Calculated degree of spin polarisation near the Fermi level, net spin moment per atom and density of states near the Fermi level of crystals that contain nickel

For 11 crystals that contain nickel, this entry gives degree of spin polarisation near the Fermi level, net spin moment per atom and density of states near the Fermi level as obtained from SCAN calculations in VASP 6.6.1. All structures were first relaxed with PBE. Unlike the other columns, the mean atomic mass requires no calculation beyond the formula.

```json
[
  {"crystal": "NiPd (R-3m)", "degree of spin polarisation (%)": 79, "net moment per atom (μB)": 0.58, "DOS within 0.2 eV of the Fermi level (states/eV per atom)": 1.29, "mean atomic mass (u)": 82.56},
  {"crystal": "Ni3Pd (P-6m2)", "degree of spin polarisation (%)": 79, "net moment per atom (μB)": 0.67, "DOS within 0.2 eV of the Fermi level (states/eV per atom)": 1.49, "mean atomic mass (u)": 70.62},
  {"crystal": "CoNi2Pd (I4/mmm)", "degree of spin polarisation (%)": 77, "net moment per atom (μB)": 0.96, "DOS within 0.2 eV of the Fermi level (states/eV per atom)": 1.18, "mean atomic mass (u)": 70.68},
  {"crystal": "MnNi6Pt (P4/mmm)", "degree of spin polarisation (%)": 67, "net moment per atom (μB)": 1.09, "DOS within 0.2 eV of the Fermi level (states/eV per atom)": 0.99, "mean atomic mass (u)": 75.27},
  {"crystal": "Ni2PdPt (P4/mmm)", "degree of spin polarisation (%)": 66, "net moment per atom (μB)": 0.66, "DOS within 0.2 eV of the Fermi level (states/eV per atom)": 0.97, "mean atomic mass (u)": 104.72},
  {"crystal": "Co2NiPt (P4/mmm)", "degree of spin polarisation (%)": 60, "net moment per atom (μB)": 1.32, "DOS within 0.2 eV of the Fermi level (states/eV per atom)": 0.70, "mean atomic mass (u)": 92.91},
  {"crystal": "TiNi4W (F-43m)", "degree of spin polarisation (%)": 28, "net moment per atom (μB)": 0.40, "DOS within 0.2 eV of the Fermi level (states/eV per atom)": 0.78, "mean atomic mass (u)": 77.75},
  {"crystal": "CdNiAg3Se4 (P-43m)", "degree of spin polarisation (%)": 27, "net moment per atom (μB)": 0.13, "DOS within 0.2 eV of the Fermi level (states/eV per atom)": 0.55, "mean atomic mass (u)": 90.07},
  {"crystal": "Co2NiRu (P4/mmm)", "degree of spin polarisation (%)": 26, "net moment per atom (μB)": 1.40, "DOS within 0.2 eV of the Fermi level (states/eV per atom)": 0.83, "mean atomic mass (u)": 69.41},
  {"crystal": "MnNi3 (Cu3Au type)", "degree of spin polarisation (%)": 25, "net moment per atom (μB)": 1.39, "DOS within 0.2 eV of the Fermi level (states/eV per atom)": 0.46, "mean atomic mass (u)": 57.75},
  {"crystal": "CrNi6Mo (Pmm2)", "degree of spin polarisation (%)": 19, "net moment per atom (μB)": 0.33, "DOS within 0.2 eV of the Fermi level (states/eV per atom)": 0.93, "mean atomic mass (u)": 62.51}
]
```

The 4 crystals that contain palladium have a mean degree of spin polarisation near the Fermi level of 75 %. The others average 36 %. The density of states near the Fermi level and the degree of spin polarisation near the Fermi level mostly rise together in this table. Compared with Co2NiPt, CrNi6Mo has a higher density of states near the Fermi level, 0.93 states/eV per atom against 0.70 states/eV per atom. Even so, its degree of spin polarisation near the Fermi level of 19 % is lower than that of Co2NiPt, 60 %.